Volumes per atom in a set of crystals of four elements

This table holds calculated volumes per atom for 18 crystals of four elements. The method was PET-OMat-S, run in UPET. The mean atomic mass is not a calculated result. It follows directly from the formula.

```
crystal               volume per atom (Å³)  mean atomic mass (u)
Hf3Si2GeN8 (Pm)                      14.00                    55
Al2Ga3P4N (R3m)                      18.95                    40
Zn3CdSeS3 (P3m1)                     22.48                    60
Cd8Te3Se4S (R3m)                     31.75                   102
Ba4In2Te2S5 (P4/mbm)                 31.17                    92
Nb3V3GeSn (Pmm2)                     16.49                    78
CaGaTlN2 (Cm)                        15.62                    68
ZrTa2IrSi4 (Pm)                      15.60                    95
La4AlFe3O12 (Im-3m)                  11.93                    47
Y2Sc3AlN6 (P3m1)                     12.06                    35
AlGaIn2As4 (P3m1)                    26.61                    78
Hf3Al2W3C4 (P-3m1)                   13.67                    99
PdPtSiGe (Pm)                        15.99                   101
ZnCd2TeSe2 (P-3m1)                   23.87                    96
Ba3SrNb2O9 (P-3m1)                   16.39                    55
Al2AgSn2Sb (P-6m2)                   23.18                    87
K4BeAsP (R3m)                        33.93                    39
MnFe6CoPt2 (P4mm)                    12.42                    84
```

The volume per atom ranges from 11.93 Å³ for La4AlFe3O12 to 33.93 Å³ for K4BeAsP. The mean atomic mass says little about the volume per atom here. The two do not follow each other in any clear way.